RPBE calculations in SIESTA give the band gaps of the 8 crystals that contain scandium listed here. These calculations use structures previously relaxed with PBE. The mean atomic mass needs no calculation beyond the formula.

| crystal | structure | mean atomic mass (u) | band gap (eV) |
|---|---|---|---|
| ScTaO4 | P2/c | 48.32 | 3.966 |
| ScInN2 | R-3m | 46.95 | 1.088 |
| ScGaN2 | R-3m | 35.67 | 0.884 |
| ScAlN2 | R-3m | 24.99 | 0.550 |
| Sc5Al2N7 | R-3m | 26.91 | 0.162 |
| ScNb2VB4 | Amm2 | 40.62 | 0.000 |
| ScMn6Sn6 | P6/mmm | 83.60 | 0.000 |
| Sc2FeNiO6 | R3 | 30.04 | 0.000 |

The series ScAlN2 0.550 eV, ScGaN2 0.884 eV, ScInN2 1.088 eV replaces one element by the next in its group, and each step raises the band gap. Sorting by band gap leaves the mean atomic mass without any clear pattern.